The following 8 crystals of three elements are listed with their density, mean nearest-neighbour distance and minimum direct gap, as calculated with PBE+U in the program SIESTA 5.4.2. The mean atomic mass follows from the formula alone and does not come from the calculations.

| crystal | structure | density (g/cm³) | mean atomic mass (u) | mean nearest-neighbour distance (Å) | minimum direct gap (eV) |
|---|---|---|---|---|---|
| Li8HfO6 | R-3 | 3.974 | 22.0 | 1.956 | 5.311 |
| ZnCO3 | R-3c | 4.274 | 25.1 | 1.473 | 4.737 |
| Ti2GeO6 | C222 | 2.484 | 29.4 | 1.802 | 3.776 |
| ZrHfO4 | Cmmm | 7.128 | 55.6 | 2.106 | 3.478 |
| Pb3As2O8 | C2 | 7.075 | 69.2 | 1.919 | 3.161 |
| YTaO4 | P-4m2 | 7.920 | 55.6 | 2.107 | 2.752 |
| PbTiO3 | Amm2 | 7.837 | 60.6 | 2.054 | 2.328 |
| PbTiO3 | P4mm | 7.775 | 60.6 | 2.090 | 2.312 |

The largest minimum direct gap in the table belongs to Li8HfO6 (5.311 eV), the smallest to PbTiO3 (P4mm) (2.312 eV). There is a tendency for the mean atomic mass to be lower where the minimum direct gap is larger. The trend does not hold everywhere. Compared with PbTiO3 (Amm2), Pb3As2O8 has a larger minimum direct gap (3.161 eV against 2.328 eV), but its mean atomic mass is higher (69.2 u against 60.6 u). Of the crystals listed, 3 contain lead. Their mean minimum direct gap is 2.600 eV, while that of the others is 4.011 eV.